### Computed band gap and electron affinity across films with (001) faces

What follows is a table of band gap and electron affinity for 8 films with (001) faces, computed with PBEsol in CP2K 2026.2. For the structures themselves, a prior relaxation with r2SCAN was used.

```
crystal         crystal structure             film  band gap (eV)  electron affinity (eV)
CaMoO4(001)                I4_1/a           11.3 Å          3.268                     4.3
ZnSi2SnO6(001)               C2/c           10.2 Å          2.823                     3.2
BaO2(001)                  I4/mmm           16.9 Å          2.137                     2.3
SiO2(001)                    C2/c           13.7 Å          1.992                     4.8
SiGe2(001)                   C2/c  6.5 Å, H-capped          1.117                     3.2
RuS2(001)                    Pa-3            5.6 Å          0.774                     4.3
BaCuO2(001)                  Cmcm            8.0 Å          0.733                     2.9
OsS2(001)                    Pa-3            8.4 Å          0.569                     4.1
```

Band gap and electron affinity show no clear relation here. For BaO2(001) the electron affinity is 2.3 eV, the smallest in the set, whereas SiO2(001) reaches 4.8 eV, the largest.